## Calculated mean nearest-neighbour distance, surface energy, band gap and density of states near the Fermi level of films with (11-20) faces

For 10 films with (11-20) faces, the table gives the mean nearest-neighbour distance, surface energy, band gap and density of states near the Fermi level as calculated with PBEsol in GPAW.

| crystal | crystal structure | film | mean nearest-neighbour distance (Å) | surface energy (J/m²) | band gap (eV) | DOS within 0.2 eV of the Fermi level (states/eV per atom) |
|---|---|---|---|---|---|---|
| Al2CuSiN4(11-20) | P-6m2 | 7.9 Å | 1.82 | 1.75 | 0.000 | 0.2 |
| AlB2(11-20) | P6/mmm | 7.5 Å | 1.91 | 2.34 | 0.000 | 0.2 |
| Ge3C(11-20) | P-6m2 | 3.6 Å | 2.05 | 0.31 | 0.000 | 0.3 |
| Si3Ge3C2(11-20) | P3m1 | 8.4 Å | 2.06 | 0.56 | 0.000 | 0.3 |
| GePb3C2(11-20) | P3m1 | 3.9 Å | 2.14 | 0.39 | 0.000 | 0.3 |
| Co2AsI(11-20) | P-6m2 | 9.0 Å | 2.37 | 0.62 | 0.000 | 1.0 |
| Mn2Co2SiGe(11-20) | P-6m2 | 4.0 Å | 2.43 | 2.10 | 0.000 | 1.0 |
| TaInSe2(11-20) | P-6m2 | 6.8 Å | 2.62 | 0.95 | 0.000 | 0.4 |
| CuAuSnBi(11-20) | P3m1 | 6.5 Å | 2.67 | 0.74 | 0.000 | 0.5 |
| LaY2(11-20) | P-6m2 | 5.4 Å | 3.41 | 1.03 | 0.000 | 2.0 |

The mean nearest-neighbour distance is largest for LaY2(11-20) (3.41 Å) and smallest for Al2CuSiN4(11-20) (1.82 Å). As a tendency, a higher density of states near the Fermi level is found together with a larger mean nearest-neighbour distance. Compared with Co2AsI(11-20), TaInSe2(11-20) has the larger mean nearest-neighbour distance (2.62 Å against 2.37 Å), yet its density of states near the Fermi level is lower, at 0.4 states/eV per atom against 1.0 states/eV per atom.